Calculations with vdW-DF2 in VASP gave density and volume per atom for 6 crystals of two elements. The results are listed below. The mean atomic mass is not a calculated result. It follows from the formula.

| crystal | structure | mean atomic mass (u) | density (g/cm³) | volume per atom (Å³) |
|---|---|---|---|---|
| BN | R3m | 12.41 | 2.2 | 9.44 |
| BeTe | zinc blende | 68.31 | 4.7 | 24.10 |
| HfS2 | CdI2 type | 80.87 | 5.5 | 24.47 |
| BaO | rock salt | 76.66 | 5.5 | 23.19 |
| Cu2O | Pn-3m | 47.70 | 5.5 | 14.36 |
| NiO | rock salt | 37.35 | 6.2 | 10.07 |

HfS2 has the largest volume per atom in the table, 24.47 Å³. The smallest volume per atom belongs to BN, with 9.44 Å³. A larger volume per atom mostly goes with a higher mean atomic mass. Compare BeTe and BaO. For BeTe, the volume per atom is 24.10 Å³, for BaO it is 23.19 Å³. So the volume per atom of BeTe is larger. But the mean atomic mass of BeTe, 68.31 u, is lower than that of BaO, 76.66 u.